## Crystals of space group P4/mmm: mean nearest-neighbour distance and density

Calculated mean nearest-neighbour distance and density for 10 crystals of space group P4/mmm. Method PBE, program Quantum ESPRESSO. Note on mean atomic mass: derived from the formula only.

| crystal | mean nearest-neighbour distance (Å) | mean atomic mass (u) | density (g/cm³) |
|---|---|---|---|
| Co2IrMo | 2.610 | 101.51 | 13.3 |
| LaLuN2 | 2.528 | 85.47 | 8.8 |
| Sr3Hf2NbO9 | 2.222 | 57.12 | 6.8 |
| Sn2TeSe | 3.118 | 111.00 | 6.1 |
| Ca2HfSnO6 | 2.202 | 47.34 | 5.8 |
| SrCaSn2O6 | 2.206 | 46.11 | 5.6 |
| YTiN2 | 2.288 | 41.20 | 5.6 |
| TiCrC2 | 2.087 | 30.97 | 5.5 |
| SrCaCu2O4 | 2.110 | 39.85 | 5.2 |
| Li2ICl | 2.797 | 44.06 | 3.2 |

- The largest mean nearest-neighbour distance belongs to Sn2TeSe (3.118 Å) and the smallest to TiCrC2 (2.087 Å).
- Crystals with a larger mean nearest-neighbour distance mostly have a higher mean atomic mass as well.
- Exception: YTiN2 has the larger mean nearest-neighbour distance (2.288 Å vs 2.202 Å for Ca2HfSnO6), but its mean atomic mass is lower (41.20 u vs 47.34 u).
- Another exception: the mean nearest-neighbour distance of Li2ICl is larger than that of Sr3Hf2NbO9 (2.797 Å vs. 2.222 Å), yet the mean atomic mass of Li2ICl is lower (44.06 u vs. 57.12 u).